## Crystals that contain barium and their calculated density and volume per atom

For 11 crystals that contain barium, the density and volume per atom were calculated with PBE, using VASP. The results are given in the table below. The mean atomic mass is not a result of the calculations, but follows directly from the formula.

| crystal | structure | mean atomic mass (u) | density (g/cm³) | volume per atom (Å³) |
|---|---|---|---|---|
| BaTiO3 | Cm | 46.64 | 5.7 | 13.53 |
| BaZr2O5 | P4/mmm | 49.97 | 4.6 | 17.88 |
| BaNi2P2 | I4/mmm | 63.33 | 5.6 | 18.71 |
| BaSr2S3 | P6/mmm | 68.12 | 2.1 | 52.83 |
| BaCa2 | I4/mmm | 72.50 | 2.4 | 49.32 |
| BaB | rock salt | 74.07 | 4.1 | 29.88 |
| BaBr | CsCl type | 108.62 | 5.3 | 34.01 |
| Ba7B | Fm-3m | 121.52 | 3.0 | 68.08 |
| Ba4Er | Fd-3m | 143.32 | 4.0 | 60.05 |
| Ba2Ho3Te | Fmmm | 149.51 | 5.2 | 47.93 |
| Ba2Ho3Te | R-3m | 149.51 | 6.5 | 38.04 |

The volume per atom broadly runs against the density: where the density is higher, the volume per atom is mostly smaller. An exception is found in Ba2Ho3Te (R-3m) and BaZr2O5: although the density of Ba2Ho3Te (R-3m) is higher (6.5 g/cm³ against 4.6 g/cm³), its volume per atom is larger than that of BaZr2O5 (38.04 Å³ against 17.88 Å³). Although Ba2Ho3Te (R-3m) has the larger volume per atom, it is the denser of the two. The reason is that its atoms are heavier on average, 149.51 u against 49.97 u for BaZr2O5, and density is the mean atomic mass divided by the volume per atom. The highest density in the table belongs to Ba2Ho3Te (R-3m), at 6.5 g/cm³, and the lowest to BaSr2S3, at 2.1 g/cm³.

With PBE, volumes are typically a little larger than measured, and densities correspondingly a little too low.